Below are calculated values of the mean nearest-neighbour distance and density for 6 crystals that contain niobium, obtained with RPBE in VASP 6.6.1. The mean atomic mass listed in the table is taken from the formula rather than from the calculations. With RPBE, calculated volumes are usually a little larger than measured, so the densities come out slightly low.

```json
[
  {"crystal": "HfNbB4", "structure": "Immm", "mean nearest-neighbour distance (Å)": 2.04, "density (g/cm³)": 8.900, "mean atomic mass (u)": 52.44},
  {"crystal": "Nb4Al2CN", "structure": "P-3m1", "mean nearest-neighbour distance (Å)": 2.37, "density (g/cm³)": 6.356, "mean atomic mass (u)": 56.45},
  {"crystal": "TiNbAl4Ni2", "structure": "Pmm2", "mean nearest-neighbour distance (Å)": 2.59, "density (g/cm³)": 5.080, "mean atomic mass (u)": 45.76},
  {"crystal": "Nb5W3C8", "structure": "I4/mmm", "mean nearest-neighbour distance (Å)": 2.22, "density (g/cm³)": 10.333, "mean atomic mass (u)": 69.51},
  {"crystal": "Nb4Si2CN", "structure": "P-3m1", "mean nearest-neighbour distance (Å)": 2.34, "density (g/cm³)": 6.626, "mean atomic mass (u)": 56.73},
  {"crystal": "NbWC2", "structure": "P4/mmm", "mean nearest-neighbour distance (Å)": 2.23, "density (g/cm³)": 11.307, "mean atomic mass (u)": 75.19}
]
```

The mean nearest-neighbour distance tends to run against the density, being smaller for most crystals whose density is higher. NbWC2 and HfNbB4 run against this tendency. Although the density of NbWC2 is higher, 11.307 g/cm³ as against 8.900 g/cm³, its mean nearest-neighbour distance (2.23 Å) is larger than that of HfNbB4 (2.04 Å). Of all the crystals listed, TiNbAl4Ni2 has the largest mean nearest-neighbour distance (2.59 Å) and HfNbB4 the smallest (2.04 Å).